The table lists 12 crystals that contain rubidium. For each, it gives the elastic constant C11, elastic constant C33 and mean nearest-neighbour distance. The values were calculated with PBEsol in the unnamed plane-wave code.

| crystal | structure | C11 (GPa) | C33 (GPa) | mean nearest-neighbour distance (Å) |
|---|---|---|---|---|
| Rb2KTa3O9 | P3m1 | 281.0 | 285.7 | 2.133 |
| ThRb2F6 | P-62m | 67.7 | 122.0 | 2.431 |
| RbN2 | I4/mmm | 24.2 | 100.4 | 1.722 |
| RbInS2 | I4/mcm | 45.4 | 92.0 | 2.715 |
| RbSn2AsBr2 | P-6m2 | 40.3 | 61.8 | 3.112 |
| RbTi2PC | P4mm | 126.6 | 59.0 | 2.340 |
| RbS2 | I4/mmm | 23.5 | 50.1 | 2.392 |
| RbSr2AsBr2 | P-6m2 | 44.1 | 49.9 | 3.210 |
| Cs5RbCl6 | P-3m1 | 23.6 | 20.4 | 3.410 |
| Rb4VGaF12 | P-3m1 | 40.3 | 13.5 | 2.048 |
| Rb4TaGaF12 | P-3m1 | 39.6 | 13.0 | 2.098 |
| Rb4NbGaF12 | P-3m1 | 39.7 | 12.9 | 2.096 |

Elastic constant C33 and mean nearest-neighbour distance showed no clear relation in this table. The elastic constant C33 was almost equal for RbS2 (50.1 GPa) and RbSr2AsBr2 (49.9 GPa). The mean nearest-neighbour distance was not: 2.392 Å and 3.210 Å.